# Computed band gap on the k-point mesh and volume per atom for crystals of space group I4/mmm

The band gap on the k-point mesh and volume per atom reported here for 10 crystals of space group I4/mmm are calculated values. They were obtained with VASP, using PBE+U. Gaps under 0.1 eV are given as zero.

<table>
<tr><th>crystal</th><th>gap on the k-point mesh (eV)</th><th>volume per atom (Å³)</th></tr>
<tr><td>Cs2RbMn2F7</td><td>4.19</td><td>18.66</td></tr>
<tr><td>K3VF6</td><td>2.50</td><td>18.04</td></tr>
<tr><td>CsNa2Mn2F7</td><td>3.77</td><td>15.92</td></tr>
<tr><td>K3Fe2F7</td><td>3.42</td><td>15.89</td></tr>
<tr><td>Ba2SrV2O6</td><td>0.33</td><td>15.43</td></tr>
<tr><td>Eu2Ru5Si9</td><td>0.00</td><td>15.31</td></tr>
<tr><td>K2EuNb2O7</td><td>0.00</td><td>15.01</td></tr>
<tr><td>BaV2Ag2O7</td><td>0.41</td><td>13.13</td></tr>
<tr><td>Ca2CoSbO6</td><td>1.25</td><td>12.19</td></tr>
<tr><td>Ca4V3RuO12</td><td>0.00</td><td>11.51</td></tr>
</table>

Where the band gap on the k-point mesh is larger, the volume per atom is mostly larger too. Counter to this tendency, the volume per atom of Ca2CoSbO6 (12.19 Å³) is smaller than that of Eu2Ru5Si9 (15.31 Å³), even though the band gap on the k-point mesh of Ca2CoSbO6 is larger (1.25 eV vs 0.00 eV). The mean volume per atom amounts to 17.13 Å³ for the 4 crystals that contain fluorine and to 13.76 Å³ for all other crystals in the table. With 18.66 Å³, Cs2RbMn2F7 has the largest volume per atom of all crystals in the table, whereas the volume per atom of Ca4V3RuO12 is smallest, at 11.51 Å³.